For 11 point defects in crystals that contain oxygen, the gap between filled and empty levels and maximum atomic spin moment were calculated with mBEEF, using VASP 6.6.1, and are listed in the table. The structures used here come from an earlier relaxation with r2SCAN.

```
crystal    crystal structure                        defect  gap between filled and empty levels (eV)  max. spin moment of an atom (μB)
ZrO2                  P2_1/c    Ca-doped, cell of 24 atoms                                     0.702                             0.554
ZnSiO3                   R-3    Ag-doped, cell of 40 atoms                                     0.000                             0.476
LiO                 P6_3/mmc                      2.78% As                                     0.000                             0.337
LiLa2FeO6                R-3    Ru-doped, cell of 40 atoms                                     0.700                             2.457
BiFeO3                   R3c    Cr-doped, cell of 40 atoms                                     1.713                             3.975
SrSnO3                  Imma                       4.17% P                                     0.754                             0.353
SnO2                P4_2/mnm    Co-doped, cell of 24 atoms                                     0.483                             0.739
LuScB2O6                 R-3  Lu vacancy, cell of 39 atoms                                     0.000                             0.324
ZnGeO3                  Pnma    In-doped, cell of 40 atoms                                     0.000                             0.085
Ta2O5                   C2/c                        25% Ir                                     0.018                             1.055
SrRu2O6                P-31m    Ir-doped, cell of 27 atoms                                     0.573                             1.793
```

In most cases, a crystal whose gap between filled and empty levels is larger also has a larger maximum atomic spin moment. One exception is SrSnO3 with 4.17% P. Its gap between filled and empty levels of 0.754 eV is larger than the 0.018 eV of Ta2O5 with 25% Ir, but its maximum atomic spin moment, 0.353 μB, is smaller than that of Ta2O5 with 25% Ir, 1.055 μB. A similar gap between filled and empty levels does not mean a similar maximum atomic spin moment. For Ca-doped ZrO2 and Ru-doped LiLa2FeO6, the gap between filled and empty levels is 0.702 eV and 0.700 eV, while the maximum atomic spin moment is 0.554 μB and 2.457 μB.